# Table of formation energy, elastic constant C11 and elastic constant C12: crystals that contain yttrium

This table holds the formation energy, elastic constant C11 and elastic constant C12 of 18 crystals that contain yttrium, calculated with PET-MAD-S 1.6 in UPET 0.3.1.

```
crystal,structure,formation energy (eV/atom),C11 (GPa),C12 (GPa)
YGaAg2H8,I-4,0.0249,61.56,41.54
NaYTeSe,R3m,-1.8010,75.41,18.84
YGe2Pb2,P-3m1,-0.3245,81.83,26.99
Y3SiGeF,P-4m2,-1.3206,92.87,51.94
Y3Ge2F,P-4m2,-1.4011,95.94,48.72
Y3GaCdS7,P6_3,-1.8032,96.46,29.77
KYS2,R-3m,-2.2394,98.08,23.56
Y2TlAs3,P-6m2,-0.9403,105.24,38.83
Y2BiP3,P-6m2,-0.9985,126.25,49.74
YPdGe,half-Heusler,-0.8540,139.51,68.33
YAgSi,P-62m,-0.6503,143.30,45.50
LaYCF,R-3m,-1.7534,151.85,38.38
Y3CuN,Pm-3m,-0.7508,161.23,46.49
YAl2InN4,I-4,-1.1976,231.04,126.21
Y4GaN5,R-3m,-1.5908,285.44,114.81
YSc2N3,P-3m1,-2.0983,357.19,79.28
Y2Sc5N7,R-3m,-2.1132,364.37,79.55
YB6,Pm-3m,-0.4823,441.57,24.71
```

In this set, knowing the formation energy of a crystal tells me little about its elastic constant C11. YGaAg2H8 has the highest formation energy in the table, 0.0249 eV/atom, and KYS2 has the lowest formation energy, -2.2394 eV/atom.